Computed maximum zone-centre phonon frequency without LO shift and lattice parameter a of crystals with the rock-salt structure

The table below lists 10 crystals with the rock-salt structure with their maximum zone-centre phonon frequency without LO shift and lattice parameter a. All of these values come from PBEsol calculations run in the unnamed plane-wave code.

```json
[
  {"crystal": "CoH", "max. phonon at Γ, no LO shift (cm⁻¹)": 744.8, "a (Å)": 3.65},
  {"crystal": "YS", "max. phonon at Γ, no LO shift (cm⁻¹)": 298.9, "a (Å)": 5.46},
  {"crystal": "LuS", "max. phonon at Γ, no LO shift (cm⁻¹)": 289.5, "a (Å)": 5.31},
  {"crystal": "CdO", "max. phonon at Γ, no LO shift (cm⁻¹)": 253.1, "a (Å)": 4.69},
  {"crystal": "LaAs", "max. phonon at Γ, no LO shift (cm⁻¹)": 128.2, "a (Å)": 6.11},
  {"crystal": "GaAs", "max. phonon at Γ, no LO shift (cm⁻¹)": 127.3, "a (Å)": 5.30},
  {"crystal": "CsF", "max. phonon at Γ, no LO shift (cm⁻¹)": 114.8, "a (Å)": 5.96},
  {"crystal": "SnAs", "max. phonon at Γ, no LO shift (cm⁻¹)": 96.6, "a (Å)": 5.71},
  {"crystal": "TlI", "max. phonon at Γ, no LO shift (cm⁻¹)": 54.3, "a (Å)": 6.88},
  {"crystal": "PbTe", "max. phonon at Γ, no LO shift (cm⁻¹)": 44.5, "a (Å)": 6.44}
]
```

The maximum zone-centre phonon frequency without LO shift is highest for CoH (744.8 cm⁻¹) and lowest for PbTe (44.5 cm⁻¹). Roughly speaking, the crystals with the larger lattice parameter a are the ones with the lower maximum zone-centre phonon frequency without LO shift, though there are exceptions. One pair that breaks the pattern is YS and CdO. The lattice parameter a of YS is 5.46 Å and that of CdO is 4.69 Å, yet the maximum zone-centre phonon frequency without LO shift of YS, 298.9 cm⁻¹, is higher than the 253.1 cm⁻¹ of CdO. There is a further exception when you compare LaAs with SnAs. The lattice parameter a of LaAs is larger (6.11 Å versus 5.71 Å). Its maximum zone-centre phonon frequency without LO shift is nevertheless higher, 128.2 cm⁻¹ against 96.6 cm⁻¹ for SnAs.